For 12 single layers I calculated the band gap and electron affinity with LAK, using VASP, and collected the results in the table below. The crystal structures were relaxed beforehand with r2SCAN, not with the method used for these values.

```
crystal        band gap (eV)  electron affinity (eV)
BiAs5Te7Se2              0.6                    4.38
CrAsS4                   1.0                    5.41
PbSb2Te4                 1.0                    4.05
Cr2AsPS8                 1.1                    5.24
Pb3Bi2Sb4Te12            1.2                    4.04
PbBi2Te4                 1.4                    4.09
Mo2TeSe3                 1.5                    3.83
CrPS4                    1.7                    4.62
CrClO                    1.9                    4.87
In4Te2SeS                1.9                    3.95
ZrMo2O8                  3.8                    5.42
Ge3Sb2O9                 4.8                    1.82
```

If you sort by electron affinity, ZrMo2O8 comes out on top with 5.42 eV and Ge3Sb2O9 at the bottom with 1.82 eV. Sorting by electron affinity doesn't put the band gap values in any recognisable order for this table. Compare CrAsS4 and ZrMo2O8. Their electron affinity is almost equal, 5.41 eV and 5.42 eV, while the band gap is 1.0 eV for CrAsS4 and 3.8 eV for ZrMo2O8. Splitting the table helps here: 3 crystals contain antimony, with a mean electron affinity of 3.30 eV, while the others average 4.65 eV.